Below are the density and volume per atom of 11 crystals that contain nitrogen. These were computed, not measured. We used PET-OMAD-S+D3(BJ) as run in UPET 0.3.1. The mean atomic mass in the table followed directly from each formula.

```
crystal      structure  mean atomic mass (u)  density (g/cm³)  volume per atom (Å³)
Ga4As2PN           I-4                  59.2             5.44                 18.07
GaBAsN           P-6m2                  42.4             4.59                 15.31
YScInN3           P3m1                  48.5             6.52                 12.34
SiGe5N8             Pm                  35.9             5.03                 11.88
Al7GaN8             Pm                  23.2             3.70                 10.39
H3C8N2O2          P2_1                  10.6             1.70                 10.39
Sc3Al3In2N8       C2/m                  34.8             5.62                 10.29
ScAl2GaB2N6         Cm                  22.9             4.07                  9.32
GaN          rock salt                  41.9             7.53                  9.23
Al2BN3          Cmc2_1                  17.8             3.44                  8.60
Si3C3N8            P-6                  16.6             3.42                  8.07
```

A higher mean atomic mass generally went with a larger volume per atom. This was a tendency, not a strict rule. GaN went against this. Its mean atomic mass was higher than that of H3C8N2O2 (41.9 u against 10.6 u). Yet its volume per atom was smaller: 9.23 Å³ against 10.39 Å³.